The following table holds calculated transverse speed of sound, elastic constant C12, shear modulus and elastic constant C11 for 10 crystals that contain lithium. We run all calculations with MACE-MPA-0 in MACE.

```
crystal           transverse speed of sound (km/s)  C12 (GPa)  shear modulus (GPa)  C11 (GPa)
Na3LiI4 (P-43m)                               0.95      11.75                 2.56      15.35
LiInO (P4/mmm)                                2.36      13.92                31.24     130.53
LiHg (CsCl type)                              1.39      22.59                17.99      42.01
Li16Ta2P8O (R-3)                              3.27      24.93                30.55      87.65
LiMnS2 (R-3m)                                 2.93      25.26                28.16      85.90
Li4ZnGaAg2 (R3m)                              2.03      27.93                20.69      86.40
Li2Ag (R3m)                                   1.53      32.74                 8.84      48.17
Li4HgRh2Pb (R3m)                              1.45      50.37                17.08     108.85
LiPt (CsCl type)                              1.93      86.07                48.59     143.44
LiAlO2 (R-3m)                                 5.67     108.31               105.61     417.16
```

Of all crystals in the table, LiAlO2 has the highest transverse speed of sound (5.67 km/s) and Na3LiI4 the lowest (0.95 km/s). Crystals with a higher transverse speed of sound mostly have a higher shear modulus as well. One departure is seen for LiMnS2, whose transverse speed of sound of 2.93 km/s is higher than the 1.93 km/s of LiPt, while its shear modulus of 28.16 GPa is lower than the 48.59 GPa of LiPt.